Calculated values of basal-plane product of resistivity and mean free path, mean nearest-neighbour distance and basal-plane Drude plasma energy follow for 16 crystals of space group P-3m1. Method: r2SCAN. Program: unnamed code.

```
crystal,basal-plane product of resistivity and mean free path (×10⁻¹⁶ Ω m²),mean nearest-neighbour distance (Å),basal-plane Drude plasma energy (eV)
PtRh,4.501,2.682,7.433
TaMo2C2N,6.398,2.168,6.643
Zr2HfN3,7.079,2.266,8.361
TiAl2,7.213,2.826,5.780
Ta2NbC3,7.382,2.226,7.676
HfNb2CN2,7.493,2.208,7.310
Al3CoNi2,7.862,2.450,5.654
Pd3Si2,7.871,2.482,7.005
In3Ir2,8.943,2.726,5.932
TiAgS2,10.538,2.545,4.106
AuPdSn2,10.876,2.767,7.339
CaAl2Ga2,12.267,2.696,5.561
SrAl2Ga2,13.255,2.712,5.133
Zr2TaC3,13.480,2.290,5.211
Lu3Sb2S,22.320,2.895,3.949
Y3Sb2S,23.727,2.968,3.719
```

Y3Sb2S has the largest basal-plane product of resistivity and mean free path in the table, at 23.727 ×10⁻¹⁶ Ω m², and PtRh the smallest, at 4.501 ×10⁻¹⁶ Ω m². As a rule, though with exceptions, a crystal with a larger basal-plane product of resistivity and mean free path here has a lower basal-plane Drude plasma energy. One exception: AuPdSn2 has a larger basal-plane product of resistivity and mean free path than TiAl2, 10.876 ×10⁻¹⁶ Ω m² against 7.213 ×10⁻¹⁶ Ω m², but a higher basal-plane Drude plasma energy, 7.339 eV against 5.780 eV. The 3 crystals that contain sulfur have a mean basal-plane product of resistivity and mean free path of 18.862 ×10⁻¹⁶ Ω m². The others average 8.817 ×10⁻¹⁶ Ω m².